Listed below are the band gap and volume per atom of 9 crystals that contain barium. The values were calculated with VASP 6.6.1 at the PBEsol level.

| crystal | structure | band gap (eV) | volume per atom (Å³) |
|---|---|---|---|
| BaSrPb2S6 | I-42m | 0.0 | 27.929 |
| Ba2NdNbO6 | C2/m | 0.5 | 15.306 |
| BaVSO2 | Pmm2 | 0.0 | 16.952 |
| Ba4Hf3NbO12 | Im-3m | 0.0 | 14.155 |
| Ba6VSiO10 | I-42m | 0.0 | 16.902 |
| Ba2SrCaTi4O12 | I4mm | 1.8 | 12.137 |
| BaEuHf2O6 | P4/mmm | 0.2 | 13.983 |
| Ba2CaTi3O9 | P4/mmm | 1.8 | 12.217 |
| BaTiS3 | Amm2 | 0.0 | 21.808 |

Among the crystals listed, BaSrPb2S6 exhibits the largest volume per atom, at 27.929 Å³, while Ba2SrCaTi4O12 exhibits the smallest, at 12.137 Å³. As a general tendency, crystals whose band gap is larger have a smaller volume per atom. One counterexample is found in Ba2NdNbO6, whose band gap is larger than that of Ba4Hf3NbO12 (0.5 eV against 0.0 eV) while its volume per atom is larger (15.306 Å³ against 14.155 Å³). The 3 crystals that contain sulfur show a mean volume per atom of 22.230 Å³, compared with 14.117 Å³ for the remaining ones. It is known that PBEsol tends to give band gaps below the measured values.